**Table of elastic constant C11, elastic constant C12, elastic constant C33 and lattice parameter a for crystals of space group P4mm that contain platinum**

This table collects our SevenNet-l3i5 results for the elastic constant C11, elastic constant C12, elastic constant C33 and lattice parameter a of 6 crystals of space group P4mm that contain platinum. We run all calculations in SevenNet.

```
crystal,C11 (GPa),C12 (GPa),C33 (GPa),a (Å)
CoNiPtRu3,385.6,191,233.51,2.686
AlAgPtIr,241.4,120,194.93,2.850
TiAlCoPt,196.1,207,253.51,3.067
TiAlPtW,233.2,179,256.33,3.161
PdPt2Si3,178.4,174,331.22,3.419
Co3Ni3Pt2,319.6,211,298.47,3.667
```

Sorting the rows by lattice parameter a shows that the elastic constant C33 mostly grows along with it, so a larger lattice parameter a tends to mean a higher elastic constant C33. The tendency does not hold for AlAgPtIr and CoNiPtRu3. Although AlAgPtIr has the larger lattice parameter a of the two, 2.850 Å against 2.686 Å, its elastic constant C33 of 194.93 GPa is lower than the 233.51 GPa of CoNiPtRu3. Calculations like these cannot tell whether every listed crystal can be made, and some exist only on paper.